The table below lists the minimum direct gaps of 14 crystals of two elements, as calculated with HSE06 in VASP. The crystal structures used here had previously been relaxed with LDA. The mean atomic mass in the table is not a result of the calculations. It follows directly from the chemical formula.

| crystal | structure | mean atomic mass (u) | minimum direct gap (eV) |
|---|---|---|---|
| TiO2 | Pnma | 27 | 4.982 |
| TiO2 | Pbcn | 27 | 4.325 |
| TiO2 | I4_1/amd | 27 | 3.973 |
| GeO2 | P4_2/mnm | 35 | 3.915 |
| V2O5 | Pmmn | 26 | 3.429 |
| GaN | zinc blende | 42 | 3.232 |
| Na2Se | antifluorite | 42 | 3.199 |
| GaP | zinc blende | 50 | 3.151 |
| Rb2Te | antifluorite | 100 | 3.151 |
| SnO2 | P3_221 | 50 | 3.130 |
| SnO2 | rutile | 50 | 2.944 |
| Rb2Te | P6_3/mmc | 100 | 2.542 |
| GaAs | zinc blende | 72 | 1.622 |
| SiGe | wurtzite | 50 | 1.192 |

The largest minimum direct gap in the table belongs to TiO2 (Pnma) (4.982 eV), the smallest to SiGe (1.192 eV). In most cases, the crystals whose minimum direct gap is larger are those whose mean atomic mass is lower. The tendency does not hold in every case. Compare Rb2Te (antifluorite) and SiGe: the former has the larger minimum direct gap (3.151 eV against 1.192 eV), but its mean atomic mass is higher (100 u against 50 u). The tendency also fails for TiO2 (Pnma) compared with V2O5. The minimum direct gap of TiO2 (Pnma) is larger, 4.982 eV as opposed to 3.429 eV, yet TiO2 (Pnma) has the higher mean atomic mass, 27 u as against 26 u. Averaged over the 3 crystals that contain titanium, the minimum direct gap is 4.427 eV. For the remaining crystals the mean is 2.864 eV. The series GaN 3.232 eV, GaP 3.151 eV, GaAs 1.622 eV differs only in one element, taken from successive rows of the same group. Along it, the minimum direct gap decreases throughout. A comparison of Na2Se and Rb2Te (antifluorite) is instructive. Their minimum direct gaps nearly coincide, at 3.199 eV and 3.151 eV, while their mean atomic masses are 42 u and 100 u.